Values of shear modulus and band gap for crystals of space group P-6m2 that contain bismuth

Below are 8 crystals of space group P-6m2 that contain bismuth. Their shear modulus and band gap come from calculations with PBEsol, run in VASP 6.6.1.

```
crystal     shear modulus (GPa)  band gap (eV)
ScAlBi2O6                 48.66          1.146
InNi3Bi                   44.04          0.000
GaInBi2O6                 42.91          1.276
Cu2SnBi                   34.25          0.000
Ba2Ag2BiAs                26.82          0.000
K2Be2BiAs                 24.81          0.205
Au2SnBi                   21.04          0.000
CuAgBi2O4                 18.25          0.386
```

Of the crystals in the table, 3 contain oxygen. These have a mean band gap of 0.936 eV. The other crystals have a mean of 0.041 eV. The shear modulus does not follow the band gap in any obvious way. Neither one rises or falls with the other across the table. PBEsol usually gives band gaps that are smaller than those found by measurement.